The minimum direct gaps of 9 crystals of space group P4mm were calculated with PBE by means of Quantum ESPRESSO 7.5. The values are reported in the table below. Unlike the other quantities, the mean atomic mass follows from the formula and is not a calculated result.

```
crystal,minimum direct gap (eV),mean atomic mass (u)
K2BrCl,4.2,48.39
Ca2ZrHfO6,3.9,44.59
Ba2HfTiO6,2.5,59.70
ScAlIn2N4,0.8,44.70
YSc2GaN4,0.5,38.07
YSc2InN4,0.4,43.71
YSc2AlN4,0.4,32.73
Y2ScAlN4,0.3,38.22
Y3Sc2GaN6,0.3,42.53
```

When one element is exchanged for its heavier homologue down the group, as in YSc2AlN4 0.4 eV, YSc2GaN4 0.5 eV, YSc2InN4 0.4 eV, the minimum direct gap does not change in a single direction. Crystals with a larger minimum direct gap tend to have a higher mean atomic mass as well. Comparison of YSc2GaN4 with Y3Sc2GaN6 shows a departure from this pattern. The minimum direct gap of YSc2GaN4 is larger (0.5 eV compared with 0.3 eV), whereas its mean atomic mass is lower (38.07 u compared with 42.53 u). The mean minimum direct gap is 0.5 eV among the 6 crystals that contain scandium and 3.5 eV among the remaining ones.